This data set contains 10 zinc-doped crystals that contain arsenic. For each, VASP with PBEsol provides the calculated distance to the site's neighbours, change in volume per atom and substitution energy.

```
crystal	crystal structure	defect	mean distance to neighbours (Å)	change in volume (%)	substitution energy (eV)
B4AsN3	Pmm2	Zn-doped, cell of 32 atoms	1.903	3.674	2.0
AlGa2As2N	Imm2	Zn-doped, cell of 30 atoms	2.363	-0.222	0.6
Al4InAs2P3	Imm2	Zn-doped, cell of 30 atoms	2.379	-0.283	1.4
Al2In3AsP4	Cm	Zn-doped, cell of 30 atoms	2.385	-1.717	0.6
GaInAsP	R3m	Zn-doped, cell of 28 atoms	2.426	-0.864	0.4
GaAlAs2	P3m1	Zn-doped, cell of 36 atoms	2.440	-0.234	0.8
Ga3Sb2As	Imm2	Zn-doped, cell of 30 atoms	2.537	-0.616	0.3
In3SbAs2	Cm	Zn-doped, cell of 24 atoms	2.548	-2.254	0.3
Ga6Sb5As	Pmm2	Zn-doped, cell of 24 atoms	2.589	-0.865	0.4
CdSnAs2	R-3m	Zn-doped, cell of 28 atoms	2.683	-1.288	0.1
```

The substitution energy ranges from 0.1 eV for Zn-doped CdSnAs2 to 2.0 eV for Zn-doped B4AsN3. Crystals with a larger distance to the site's neighbours mostly have a lower substitution energy. Zn-doped Ga6Sb5As and Zn-doped Ga3Sb2As run against this tendency: Zn-doped Ga6Sb5As has the larger distance to the site's neighbours (2.589 Å against 2.537 Å), yet its substitution energy is higher (0.4 eV against 0.3 eV).